**Table of density and linear thermal expansion coefficient at 300 K for crystals of space group Pm-3m that contain selenium**

The table below holds the density and linear thermal expansion coefficient at 300 K for 9 crystals of space group Pm-3m that contain selenium. All values are computed with PET-OMAD-S in UPET 0.3.1.

```json
[
  {"crystal": "La4PSe3", "density (g/cm³)": 6.284, "linear thermal expansion at 300 K (×10⁻⁶/K)": 11.42},
  {"crystal": "Ca3PbSe4", "density (g/cm³)": 5.092, "linear thermal expansion at 300 K (×10⁻⁶/K)": 15.57},
  {"crystal": "Ba4TeSe3", "density (g/cm³)": 5.111, "linear thermal expansion at 300 K (×10⁻⁶/K)": 16.21},
  {"crystal": "Mg4Se3S", "density (g/cm³)": 3.893, "linear thermal expansion at 300 K (×10⁻⁶/K)": 17.37},
  {"crystal": "Ba4Te3Se", "density (g/cm³)": 5.200, "linear thermal expansion at 300 K (×10⁻⁶/K)": 18.27},
  {"crystal": "Mg3PbSe4", "density (g/cm³)": 5.422, "linear thermal expansion at 300 K (×10⁻⁶/K)": 23.98},
  {"crystal": "Li8SeS3", "density (g/cm³)": 2.040, "linear thermal expansion at 300 K (×10⁻⁶/K)": 26.40},
  {"crystal": "K8SeS3", "density (g/cm³)": 1.997, "linear thermal expansion at 300 K (×10⁻⁶/K)": 26.95},
  {"crystal": "K8Se3S", "density (g/cm³)": 2.254, "linear thermal expansion at 300 K (×10⁻⁶/K)": 31.98}
]
```

I find the highest density for La4PSe3 (6.284 g/cm³) and the lowest density for K8SeS3 (1.997 g/cm³). On the whole, a higher density goes with a smaller linear thermal expansion coefficient at 300 K in this table. Compare Mg3PbSe4 with Ca3PbSe4. With 5.422 g/cm³ against 5.092 g/cm³, Mg3PbSe4 has a higher density, yet its linear thermal expansion coefficient at 300 K of 23.98 ×10⁻⁶/K is larger than the 15.57 ×10⁻⁶/K of Ca3PbSe4. Averaged over the 4 crystals that contain sulfur, the density is 2.546 g/cm³. For the rest it is 5.422 g/cm³.